# Properties of crystals of space group P3m1 that contain copper: maximum atomic spin moment and lattice parameter a

The table below gives the maximum atomic spin moment and lattice parameter a of 7 crystals of space group P3m1 that contain copper, all calculated with optB88-vdW in SIESTA.

<table>
<tr><th>crystal</th><th>max. spin moment of an atom (μB)</th><th>a (Å)</th></tr>
<tr><td>NaNiCuS2</td><td>0.65</td><td>3.79</td></tr>
<tr><td>InCoCu</td><td>1.40</td><td>2.92</td></tr>
<tr><td>CoCu</td><td>1.56</td><td>2.50</td></tr>
<tr><td>CoCuAg</td><td>1.63</td><td>2.69</td></tr>
<tr><td>CoCuAu</td><td>1.67</td><td>2.75</td></tr>
<tr><td>CoCuPt</td><td>1.75</td><td>2.68</td></tr>
<tr><td>NaCoCuS2</td><td>1.85</td><td>3.82</td></tr>
</table>

Of the crystals listed, NaCoCuS2 has the largest maximum atomic spin moment, at 1.85 μB, and NaNiCuS2 the smallest, at 0.65 μB. Within this set, knowing the maximum atomic spin moment of a crystal says little about its lattice parameter a.